Calculated mean nearest-neighbour distance and surface energy of films with (010) faces

We ran PET-OMat-S calculations in UPET 0.3.1 for 11 films with (010) faces. The table shows the resulting mean nearest-neighbour distance and surface energy.

| crystal | crystal structure | film | mean nearest-neighbour distance (Å) | surface energy (J/m²) |
|---|---|---|---|---|
| FeB4(010) | Pnnm | 10.5 Å | 1.74 | 3.782 |
| FeCoB2(010) | Pmc2_1 | 7.9 Å | 1.92 | 2.933 |
| CoNiRu(010) | Imm2 | 3.5 Å | 2.42 | 2.541 |
| Fe4Ni(010) | Fmmm | 7.8 Å | 2.44 | 2.376 |
| GaFe2N3(010) | Imm2 | 9.4 Å | 1.80 | 1.525 |
| PdPtGe2(010) | Pmc2_1 | 6.1 Å | 2.45 | 1.337 |
| Zr2Ti2VN5(010) | Immm | 8.8 Å | 2.11 | 1.089 |
| FeTe2(010) | Pnnm | 15.4 Å | 2.53 | 0.672 |
| GeSnTe2(010) | Cm | 6.4 Å | 2.79 | 0.333 |
| Zn3HgS4(010) | Cm | 9.8 Å | 2.34 | 0.262 |
| Pb5SeS4(010) | C2/m | 8.6 Å | 2.77 | 0.241 |

Across the table, the surface energy ranges from 0.241 J/m² for Pb5SeS4(010) to 3.782 J/m² for FeB4(010). A larger mean nearest-neighbour distance tends to go with a lower surface energy.

Compare Fe4Ni(010) and Zr2Ti2VN5(010). Fe4Ni(010) has a larger mean nearest-neighbour distance (2.44 Å, against 2.11 Å for Zr2Ti2VN5(010)), but a higher surface energy (2.376 J/m², against 1.089 J/m²). Of the crystals, 5 contain iron. Their mean surface energy is 2.258 J/m², against 0.967 J/m² for the others.